All values in the table were calculated with PBEsol using Elk 10.4.9. They cover the density of states near the Fermi level and Fermi velocity of 9 elemental crystals. Geometries were taken from a prior relaxation with PBE.

\begin{tabular}{lrrr}
\hline
crystal & structure & DOS within 0.2 eV of the Fermi level (states/eV per atom) & mean Fermi velocity (×10⁵ m/s) \\
\hline
Lu & hcp & 1.73 & 3.0 \\
Rh & hcp & 1.73 & 3.9 \\
Pt & bcc & 1.00 & 6.6 \\
Ru & hcp & 0.82 & 6.4 \\
Re & P6\_3/mmc & 0.73 & 5.3 \\
Sn & I4\_1/amd & 0.50 & 12.5 \\
Al & bcc & 0.43 & 16.1 \\
Si & I4\_1/amd & 0.36 & 12.6 \\
Cu & hcp & 0.34 & 9.4 \\
\hline
\end{tabular}

Density of states near the Fermi level and Fermi velocity mostly move in opposite directions in this set. Compare Pt and Re: density of states near the Fermi level 1.00 states/eV per atom and 0.73 states/eV per atom, Fermi velocity 6.6 ×10⁵ m/s and 5.3 ×10⁵ m/s. Despite the higher density of states near the Fermi level, Pt has the higher Fermi velocity.

A further exception: Al has the higher density of states near the Fermi level (0.43 states/eV per atom against 0.34 states/eV per atom for Cu), yet its Fermi velocity is higher (16.1 ×10⁵ m/s against 9.4 ×10⁵ m/s). Al marks the upper end of the Fermi velocity range with 16.1 ×10⁵ m/s, and Lu the lower end with 3.0 ×10⁵ m/s.